## Calculated formation energy and density for crystals of space group Pm-3m

The table lists formation energy and density for 19 crystals of space group Pm-3m. All values were calculated with LDA in GPAW 26.7.0.

| crystal | formation energy (eV/atom) | density (g/cm³) |
|---|---|---|
| Hf4BC3 | -0.8532 | 12.84 |
| Ta4P3C | -0.3110 | 12.00 |
| Lu4O | -1.2245 | 11.80 |
| CeRh3B | -0.7027 | 10.62 |
| HfNb3CN3 | -1.4272 | 10.03 |
| YRh3C | -0.5181 | 9.88 |
| YRh3B | -0.7750 | 9.68 |
| Fe3RhN | -0.1917 | 9.25 |
| HgPb3F8 | -2.2868 | 8.70 |
| HfV3C4 | -0.4842 | 8.28 |
| TiIn3N4 | -0.2927 | 8.03 |
| Zr3NbC4 | -0.8858 | 7.20 |
| CaZn3O4 | -1.9273 | 6.06 |
| Al3RhN | -0.6009 | 5.55 |
| Sc3InN | -1.3733 | 5.27 |
| Co3NiSi8 | -0.5966 | 5.15 |
| Y4PS3 | -2.2036 | 4.96 |
| Mg3PbS4 | -1.2084 | 4.37 |
| Sc3AlC | -0.6394 | 3.34 |

In this table, the density and the formation energy show no clear relation. Compare HfNb3CN3 with YRh3C. Their density values, 10.03 g/cm³ and 9.88 g/cm³, are nearly the same. Their formation energy values, -1.4272 eV/atom and -0.5181 eV/atom, are clearly different.

The density ranges from 3.34 g/cm³ for Sc3AlC to 12.84 g/cm³ for Hf4BC3. The mean density is 11.05 g/cm³ for the 3 crystals that contain boron and 7.49 g/cm³ for all others.